For 7 crystals of space group R-3c, the formation energy, lattice parameter a and band gap were calculated with r2SCAN, using the unnamed code, and are listed in the table.

```
crystal  formation energy (eV/atom)  a (Å)  band gap (eV)
Al2O3                       -3.3107   4.76           7.14
ScAlO3                      -3.4834   5.12           4.51
LuAlO3                      -3.5603   5.23           6.04
LaAlO3                      -3.6197   5.37           4.39
LaCoO3                      -2.5517   5.42           0.49
LaCuO3                      -2.2512   5.48           0.00
LaAuO3                      -1.7806   5.98           0.00
```

- In most cases, a crystal whose band gap is larger has a lower formation energy.
- The trend does not hold for Al2O3 and LaAlO3. Although Al2O3 has a larger band gap (7.14 eV versus 4.39 eV), its formation energy is higher, at -3.3107 eV/atom compared with -3.6197 eV/atom.
- Of all entries, LaAlO3 shows the lowest formation energy, -3.6197 eV/atom, while LaAuO3 shows the highest, -1.7806 eV/atom.